We calculated ionisation energy, band gap and electron affinity for 10 films with (100) faces with HSEsol, using VASP. The table gives the results. The underlying structures come from a prior relaxation with PBEsol.

```
crystal        crystal structure                   film  ionisation energy (eV)  band gap (eV)  electron affinity (eV)
ZrO2(100)               P4_2/nmc                  7.2 Å                    6.98          5.046                     1.9
Al2O3(100)                  C2/m                 11.5 Å                    8.28          6.144                     2.1
Ag2Se(100)            P2_12_12_1                  4.5 Å                    6.12          2.079                     4.0
PaSbP(100)                     –  9 Å, P at the surface                    4.48          0.353                     4.1
AlPS4(100)                   I-4                  8.3 Å                    7.17          3.030                     4.1
Al5As2P3(100)               Imm2                  7.9 Å                    6.13          1.956                     4.2
In2PN(100)                     –  8 Å, P at the surface                    5.88          1.597                     4.3
GaInS2(100)               Pmn2_1                  5.7 Å                    6.29          1.339                     5.0
CuAgO(100)                P4_322                 13.2 Å                    6.29          0.769                     5.5
TiSiO4(100)                 Cmmm                  9.4 Å                    8.67          2.170                     6.5
```

In most cases, the band gap increases as the ionisation energy does. An exception: the ionisation energy of GaInS2(100) is higher than that of Ag2Se(100) (6.29 eV against 6.12 eV), whereas its band gap is smaller (1.339 eV against 2.079 eV). A further deviation concerns CuAgO(100) and In2PN(100). Although CuAgO(100) has the higher ionisation energy (6.29 eV, compared with 5.88 eV for In2PN(100)), its band gap is smaller, at 0.769 eV compared with 1.597 eV for In2PN(100).